The table below holds the shear moduli of 21 crystals of three elements, obtained from PET-OMAD-S calculations performed in UPET 0.3.1. The mean atomic mass is not a calculated result but follows from the chemical formula.

```
crystal	structure	mean atomic mass (u)	shear modulus (GPa)
TaVS5	P-1	56.03	40.7
WMoO5	Cmcm	51.40	55.5
Mg6SbAs3	Cm	49.24	18.5
Cu3Ag3Sn2	Pmm2	93.96	35.0
Zr3HfSi4	Pm	70.56	89.8
AlInS3	Cm	47.60	28.6
Cu2HgI4	I-42m	119.33	8.3
Na3Li3Sb2	P-6m2	41.66	12.1
PdPt3Ge4	Pm	122.77	52.5
AlGa2Bi3	P-3m1	132.23	4.1
Cd8Se5S3	P2/m	86.89	32.1
Zn4CdS5	R3m	53.42	28.9
AlRu4Si3	Im-3m	64.44	113.6
Zn2CdO3	P3m1	48.53	29.2
TiAlAg2	P4mm	72.65	43.3
SrGa2P2	P6_3/mmc	57.80	45.1
ZrTaSi2	Pmc2_1	82.09	98.5
Ta3PC2	R32	99.64	105.9
VFeSb	half-Heusler	76.18	43.8
MgHgS2	P6_3mc	72.25	15.2
Na2InCl3	P-3m1	44.52	11.9
```

AlRu4Si3 has the highest shear modulus in the table at 113.6 GPa, while AlGa2Bi3 has the lowest at 4.1 GPa. The data give no clear link between the mean atomic mass and the shear modulus. Averaged over the 3 crystals that contain silicon, the shear modulus is 100.6 GPa. The remaining crystals average 33.9 GPa.